# Results for crystals that contain gallium: elastic constant C33 and elastic constant C12

Listed here are the elastic constant C33 and elastic constant C12 of 12 crystals that contain gallium, as obtained from PBEsol+D3(BJ) calculations run in SIESTA 5.4.2.

| crystal | structure | C33 (GPa) | C12 (GPa) |
|---|---|---|---|
| GaInTe2 | R3m | 61.6 | 24.91 |
| GaInSe2 | R3m | 51.6 | 25.83 |
| Ga2AsP | P-4m2 | 121.1 | 28.39 |
| Ga2SeS | P-6m2 | 51.3 | 29.92 |
| GaInS2 | R3m | 55.9 | 30.93 |
| Ga3As2P | P3m1 | 154.9 | 46.43 |
| AlGa2As3 | P3m1 | 147.3 | 46.65 |
| GaAs | wurtzite | 156.5 | 47.80 |
| Ga2AsP | P3m1 | 175.1 | 51.71 |
| GaP | wurtzite | 188.5 | 56.36 |
| AlGaPN | R3m | 260.6 | 59.68 |
| GaN | wurtzite | 372.6 | 125.42 |

Of the crystals in the table, GaN has the highest elastic constant C12 (125.42 GPa) and GaInTe2 the lowest (24.91 GPa). On the whole, a higher elastic constant C12 goes together with a higher elastic constant C33 in this table. One exception is Ga2SeS. Its elastic constant C12 is higher than that of GaInTe2 (29.92 GPa against 24.91 GPa), and still its elastic constant C33, at 51.3 GPa, is lower than that of GaInTe2, at 61.6 GPa. Another such case is GaInS2 compared with Ga2AsP (P-4m2). The elastic constant C12 of GaInS2, 30.93 GPa, is higher than the 28.39 GPa found for Ga2AsP (P-4m2), yet the elastic constant C33 of GaInS2 (55.9 GPa) is lower than that of Ga2AsP (P-4m2) (121.1 GPa).